In the table that follows, each of 8 crystals of space group P-3m1 is listed with its band gap, lattice parameter a and minimum optical phonon frequency, as calculated in SIESTA with PW91.

| crystal | band gap (eV) | a (Å) | min. optical phonon at Γ (cm⁻¹) |
|---|---|---|---|
| Y2O3 | 4.1 | 3.6748 | 136 |
| La2O3 | 3.8 | 3.9547 | 99 |
| KAgCl2 | 2.8 | 4.1469 | 63 |
| RbAgCl2 | 2.7 | 4.2328 | 49 |
| KAgBr2 | 2.4 | 4.3650 | 56 |
| Si2Ge | 0.6 | 3.9521 | 80 |
| Mg3Bi2 | 0.0 | 4.7340 | 49 |
| Mg2CdSb2 | 0.0 | 4.6602 | 62 |

- Taking the 3 crystals that contain silver as one group, we find a mean minimum optical phonon frequency of 56 cm⁻¹, and for all other crystals 85 cm⁻¹.
- Broadly speaking, the crystals with a larger lattice parameter a are those with a lower minimum optical phonon frequency, though the link is a tendency rather than a rule.
- A case that runs against it is Mg2CdSb2, whose lattice parameter a of 4.6602 Å exceeds the 4.2328 Å of RbAgCl2, while its minimum optical phonon frequency of 62 cm⁻¹ is higher than the value for RbAgCl2, 49 cm⁻¹.